For 13 crystals that contain oxygen, density, band gap and mean nearest-neighbour distance were calculated with PBEsol using VASP 6.6.1. The results are tabulated below. Mean atomic masses follow from the chemical formulas and are not results of the calculations.

```
crystal     structure  density (g/cm³)  mean atomic mass (u)  band gap (eV)  mean nearest-neighbour distance (Å)
LuAlBi2O6      P4/mmm            9.292                 71.59            0.0                                 2.09
Ag2PdO2          Immm            8.867                 70.83            0.0                                 2.12
Zr3WO8          P-4m2            7.595                 48.79            0.0                                 2.09
ScBiO3            R3c            7.420                 60.39            3.1                                 2.11
Zr2N2O             Cc            5.924                 45.29            2.0                                 2.06
Zn2CuO3            C2            5.763                 40.38            0.0                                 1.95
Cs3GaO3          C2/m            5.397                 73.78            2.9                                 2.31
NaLaScNbO6       C2/m            5.217                 39.58            3.1                                 2.08
RbBa4Sb3O      I4/mcm            5.172                112.90            0.9                                 2.86
Rb6CuAuO2       P-6m2            4.010                 80.53            1.1                                 2.87
K2BiPCO7       P2_1/m            3.598                 36.85            3.9                                 1.70
ScHO2            Pnma            3.349                 19.49            4.7                                 1.43
Na4VO4            I-4            2.155                 22.99            0.0                                 1.98
```

The mean atomic mass and the mean nearest-neighbour distance largely follow each other: a higher mean atomic mass usually comes with a larger mean nearest-neighbour distance. LuAlBi2O6 departs from this. Its mean atomic mass is higher than that of ScBiO3 (71.59 u against 60.39 u), yet its mean nearest-neighbour distance is smaller (2.09 Å against 2.11 Å). Rb6CuAuO2 has the largest mean nearest-neighbour distance in the table, 2.87 Å. The smallest mean nearest-neighbour distance, 1.43 Å, belongs to ScHO2.